## Calculated minimum direct gap, ionisation energy and electron affinity for films with (11-20) faces

The 10 films with (11-20) faces in the following table were each treated with PBE+D3 in SIESTA 5.4.2, and the table shows the calculated minimum direct gap, ionisation energy and electron affinity. Each crystal structure was first relaxed with PBEsol, and the calculations were then performed on the relaxed structures.

| crystal | crystal structure | film | minimum direct gap (eV) | ionisation energy (eV) | electron affinity (eV) |
|---|---|---|---|---|---|
| AlInO3(11-20) | R3c | 10.3 Å | 1.9 | 6.6 | 4.7 |
| GaIn3P4(11-20) | R3m | 6.1 Å | 0.8 | 5.1 | 4.5 |
| In5BiSb4(11-20) | R3m | 7.0 Å | 0.5 | 4.3 | 4.2 |
| ZnCd3Se2S2(11-20) | R3m | 10.3 Å | 1.8 | 5.8 | 4.1 |
| MgGeN2(11-20) | P3m1 | 6.4 Å | 1.1 | 4.9 | 3.8 |
| GaIn2As3(11-20) | P3m1 | 8.4 Å | 1.1 | 4.9 | 3.8 |
| ZnCdNCl(11-20) | R3m | 5.2 Å | 1.0 | 4.6 | 3.6 |
| Hg2TeSe(11-20) | R3m | 4.5 Å | 1.7 | 5.1 | 3.4 |
| ZnHgTeSe(11-20) | P3m1 | 4.3 Å | 2.4 | 5.6 | 3.3 |
| Zn2TeSe(11-20) | R3m | 4.1 Å | 2.9 | 5.5 | 2.6 |

If the crystals are compared in pairs, the one with the higher ionisation energy usually also has the larger minimum direct gap. The trend does not hold everywhere. Compare AlInO3(11-20) and Zn2TeSe(11-20), with an ionisation energy of 6.6 eV and 5.5 eV respectively. Although AlInO3(11-20) has the higher ionisation energy, its minimum direct gap of 1.9 eV is smaller than the 2.9 eV found for Zn2TeSe(11-20). Averaged over the 3 crystals that contain tellurium, the minimum direct gap is 2.3 eV. The remaining crystals average 1.2 eV.